Calculated mean nearest-neighbour distance, product of resistivity and mean free path, density of states near the Fermi level and Drude plasma energy for crystals of space group Cmmm

The table lists mean nearest-neighbour distance, product of resistivity and mean free path, density of states near the Fermi level and Drude plasma energy for 14 crystals of space group Cmmm, calculated at the PBEsol level with VASP.

| crystal | mean nearest-neighbour distance (Å) | resistivity × mean free path (×10⁻¹⁶ Ω m²) | DOS within 0.2 eV of the Fermi level (states/eV per atom) | Drude plasma energy (eV) |
|---|---|---|---|---|
| TaWMo4 | 2.7045 | 8.27 | 0.481 | 7.08 |
| Pt3Rh | 2.7453 | 3.63 | 1.815 | 7.95 |
| CuAu3 | 2.7838 | 8.77 | 0.296 | 8.28 |
| ZnAu3 | 2.8108 | 9.96 | 0.286 | 7.50 |
| TiAl2W | 2.7318 | 12.79 | 0.541 | 4.81 |
| ZrTi2C | 2.1409 | 10.85 | 0.896 | 3.95 |
| Al3NiRu2 | 2.5204 | 15.14 | 0.266 | 4.84 |
| TiTa3 | 2.8154 | 5.34 | 1.596 | 6.57 |
| ZrTi2O | 2.1276 | 13.45 | 0.632 | 3.67 |
| Ni3Pt | 2.5405 | 4.98 | 1.602 | 6.22 |
| Al3CuRu2 | 2.5342 | 15.52 | 0.319 | 4.46 |
| TiNbAl2 | 2.7934 | 10.38 | 0.632 | 4.96 |
| Nb3Ag | 2.7552 | 9.46 | 0.725 | 5.70 |
| MnNi2Pt | 2.5703 | 7.69 | 0.906 | 5.63 |

Where the product of resistivity and mean free path is larger, the density of states near the Fermi level is mostly lower. The tendency does not hold for ZrTi2C and TaWMo4. With a larger product of resistivity and mean free path (10.85 ×10⁻¹⁶ Ω m² against 8.27 ×10⁻¹⁶ Ω m²), ZrTi2C still has a higher density of states near the Fermi level (0.896 states/eV per atom against 0.481 states/eV per atom). For the 3 crystals that contain platinum, the mean density of states near the Fermi level comes to 1.441 states/eV per atom, while the other crystals give 0.606 states/eV per atom. Among these crystals, the highest density of states near the Fermi level belongs to Pt3Rh and the lowest density of states near the Fermi level to Al3NiRu2.